For 13 films that contain cobalt we calculated the net spin moment per atom and work function with PBEsol, using GPAW. The results are collected in the table below. Structural relaxation had been performed separately, using PBE, before the properties were calculated.

| crystal | crystal structure | film | net moment per atom (μB) | work function (eV) |
|---|---|---|---|---|
| Mn2FeCo(110) | F-43m | 4.0 Å | 2.886 | 4.48 |
| FeCo(110) | CsCl type | 12.1 Å | 2.252 | 4.25 |
| Fe2Co3Ru(110) | – | 12 Å, Ru at the surface | 2.048 | 5.01 |
| Co2Rh(010) | Immm | 7.2 Å | 1.530 | 4.71 |
| Co4Rh(10-10) | – | 11 Å, Rh at the surface | 1.505 | 4.97 |
| CoRh(11-20) | WC type | 6.6 Å | 1.370 | 4.54 |
| Co3Cu(111) | Cu3Au type | 8.2 Å | 1.314 | 5.08 |
| Co2Ir(0001) | – | 12 Å, Ir at the surface | 1.192 | 5.54 |
| CoCu(10-10) | NiAs type | 8.6 Å | 0.839 | 4.28 |
| CoCu2(0001) | P-3m1 | 12.7 Å | 0.527 | 4.99 |
| CoAu4(311) | – | 12 Å, Co at the surface | 0.409 | 5.25 |
| AlCo(11-20) | R-3m | 6.8 Å | 0.399 | 4.22 |
| VCo2Sn(110) | Heusler | 4.3 Å | 0.060 | 4.62 |

The largest net spin moment per atom in the table is that of Mn2FeCo(110) (2.886 μB), and the smallest is that of VCo2Sn(110) (0.060 μB). We find no evident correlation between the work function and the net spin moment per atom across these crystals. The 3 crystals that contain iron have a mean net spin moment per atom of 2.395 μB, compared with 0.914 μB for the remainder.